Below are calculated values of the mean nearest-neighbour distance and band gap for 14 crystals that contain chlorine. The method is r2SCAN, and the program is VASP 6.6.1.

| crystal | structure | mean nearest-neighbour distance (Å) | band gap (eV) |
|---|---|---|---|
| TaCl4 | P4/mcc | 2.54 | 0.00 |
| LiCl | NiAs type | 2.60 | 5.81 |
| AlCuCl4 | P-42c | 2.18 | 3.09 |
| LuYCl5F | I4mm | 2.42 | 4.49 |
| Li2BrCl | R-3m | 2.62 | 6.04 |
| K2WBr3Cl3 | Fmm2 | 2.68 | 0.00 |
| Rb2SnBr4Cl2 | I4/mmm | 2.81 | 1.91 |
| RbSe3Cl | R3m | 2.68 | 1.10 |
| RbKWCl6 | F-43m | 2.62 | 0.00 |
| Li2SnBr4Cl2 | I4/mmm | 2.75 | 2.02 |
| CsZnCl3 | cubic perovskite | 2.71 | 2.04 |
| Cs2SiCl5F | I4mm | 2.41 | 4.32 |
| Cs2LiLaCl6 | Fm-3m | 2.84 | 5.24 |
| AlCl3 | P321 | 2.34 | 3.39 |

At the top of the range in mean nearest-neighbour distance stands Cs2LiLaCl6, with 2.84 Å. At the bottom stands AlCuCl4, with 2.18 Å. In this table, the mean nearest-neighbour distance and the band gap show no clear relation. LiCl and RbKWCl6 have nearly the same mean nearest-neighbour distance, 2.60 Å and 2.62 Å. Their band gap differs clearly, 5.81 eV against 0.00 eV.